We look at the density and volume per atom of 11 crystals that contain calcium. The numbers are calculated, not measured. The method is PET-OMat-S, and the program is UPET 0.3.1. The column for mean atomic mass comes from the chemical formula alone.

```
crystal,structure,density (g/cm³),mean atomic mass (u),volume per atom (Å³)
Ca2ZnP2,I4/mmm,2.6,41,26.08
Ca3Al2N4,C2/c,3.1,26,13.56
Ca2CoO3,Immm,4.1,31,12.53
BaCaMo2O8,I-4,4.4,41,15.47
Ca2VSnO6,P4/mmm,4.6,35,12.52
CaCdFe4O8,R3m,4.8,36,12.38
CaGaNi2Si,I4mm,5.2,51,16.20
CaCo2SnO6,R32,6.0,37,10.32
CaZn2BiAs,P3m1,6.1,91,24.81
Ca3Ag2AuSb2P,Pm,6.4,90,23.43
CaNb2PbO6,P4/mmm,6.5,53,13.58
```

A higher density usually means a higher mean atomic mass in this table. The link is a tendency, not an exact one. One exception is Ca2VSnO6 against Ca2ZnP2. Ca2VSnO6 has the higher density (4.6 g/cm³ against 2.6 g/cm³). Yet its mean atomic mass is lower: 35 u against 41 u. The less dense crystal here is Ca2ZnP2. This holds although its atoms are heavier. Its volume per atom is 26.08 Å³. For Ca2VSnO6, the volume per atom is only 12.52 Å³. The extra room more than cancels the extra mass. We see the same break with CaCdFe4O8 and BaCaMo2O8. For CaCdFe4O8, the density is 4.8 g/cm³. For BaCaMo2O8, it is 4.4 g/cm³. So CaCdFe4O8 has the higher density of the two. Still, its mean atomic mass is lower: 36 u for CaCdFe4O8 and 41 u for BaCaMo2O8. Why is BaCaMo2O8 less dense than CaCdFe4O8? Not because its atoms are lighter, since they are not. The cause is space: 15.47 Å³ per atom in BaCaMo2O8, 12.38 Å³ in CaCdFe4O8. Density divides mean atomic mass by volume per atom. The larger volume wins. CaNb2PbO6 has the highest density here, 6.5 g/cm³. Ca2ZnP2 has the lowest, 2.6 g/cm³.